The effective hole mass, density and formation energy of 10 crystals that contain indium were computed with PBEsol. VASP 6.6.1 was used for all runs, and the table shows the results.

```
crystal	hole mass (mₑ)	density (g/cm³)	formation energy (eV/atom)
ScInO3 (R-3c)	0.739	5.629	-2.513
Al2In2Sb3As (Fmm2)	0.080	4.991	-0.130
Sc6AlInN8 (P-42m)	2.972	3.918	-1.445
Ga2InN3 (Cm)	0.279	6.494	-0.371
ScAlIn2O6 (Cm)	3.280	5.579	-2.392
Sc4InN5 (R-3m)	0.383	5.280	-1.624
Sc2GaInS6 (Cm)	0.664	3.674	-1.224
ScGa2In3N6 (C2)	0.610	7.462	-0.277
GaInP2 (Pmn2_1)	0.173	4.528	-0.274
YInN2 (P-3m1)	0.437	7.161	-0.874
```

As a tendency, the formation energy is lower in crystals whose effective hole mass is larger. Sc2GaInS6 and Sc4InN5 break the tendency. With 0.664 mₑ, Sc2GaInS6 has a larger effective hole mass than Sc4InN5, which has 0.383 mₑ. Yet the formation energy of Sc2GaInS6, −1.224 eV/atom, is higher than that of Sc4InN5, −1.624 eV/atom.

The 3 crystals that contain aluminium have a mean effective hole mass of 2.111 mₑ. The others have a mean of 0.469 mₑ. The effective hole mass ranges from 0.080 mₑ for Al2In2Sb3As to 3.280 mₑ for ScAlIn2O6.